Calculations with WC, performed in FLEUR, provide the density of states near the Fermi level, maximum atomic spin moment, degree of spin polarisation near the Fermi level and Fermi velocity of the 6 crystals of space group P3m1 shown below. The calculations start from structures previously relaxed with PBEsol.

| crystal | DOS within 0.2 eV of the Fermi level (states/eV per atom) | max. spin moment of an atom (μB) | degree of spin polarisation (%) | mean Fermi velocity (×10⁵ m/s) |
|---|---|---|---|---|
| Cr2SeS | 0.6 | 3.533 | 93.5 | 3.133 |
| CoCu | 0.6 | 1.592 | 43.1 | 4.321 |
| AlCoRh | 0.9 | 0.973 | 35.6 | 2.956 |
| FeCoCu | 1.1 | 1.986 | 29.9 | 2.711 |
| CoNiRu | 1.4 | 1.330 | 19.6 | 3.003 |
| MnMoAsP | 0.6 | 1.809 | 3.4 | 3.281 |

Of the crystals listed, CoCu has the highest Fermi velocity, at 4.321 ×10⁵ m/s, and FeCoCu has the lowest, at 2.711 ×10⁵ m/s. As a rule, though with some exceptions, the density of states near the Fermi level is lower for crystals whose Fermi velocity is higher.

The tendency does not hold for CoNiRu and AlCoRh: CoNiRu has the higher Fermi velocity of the two, 3.003 ×10⁵ m/s against 2.956 ×10⁵ m/s, but its density of states near the Fermi level, 1.4 states/eV per atom, is higher than that of AlCoRh, 0.9 states/eV per atom. With almost equal Fermi velocity values of 2.956 ×10⁵ m/s and 3.003 ×10⁵ m/s, AlCoRh and CoNiRu nevertheless show distinctly different density of states near the Fermi level values, 0.9 states/eV per atom and 1.4 states/eV per atom.